### Calculated maximum atomic spin moment, density and lattice parameter c for crystals of the CdI2 type that contain cobalt

The table below covers 10 crystals of the CdI2 type that contain cobalt. Its columns give the maximum atomic spin moment, density and lattice parameter c. None of these values was measured. They come from PBE calculations in GPAW.

```
crystal,max. spin moment of an atom (μB),density (g/cm³),c (Å)
CoRu2,1.312,11.15,6.3772
CoGe2,0.319,7.62,5.6117
Mg2Co,1.338,3.48,6.8370
CoCu2,1.609,8.83,6.3490
Co2Ru,1.552,10.06,6.2252
Co2Cu,1.679,8.87,6.2278
Co2Rh,1.852,9.91,6.2619
FeCo2,2.501,8.50,6.1952
Co2Ag,1.758,9.35,6.5466
Co2Pd,1.839,9.83,6.3140
```

The maximum atomic spin moment and the density do not follow each other in any clear way in this set.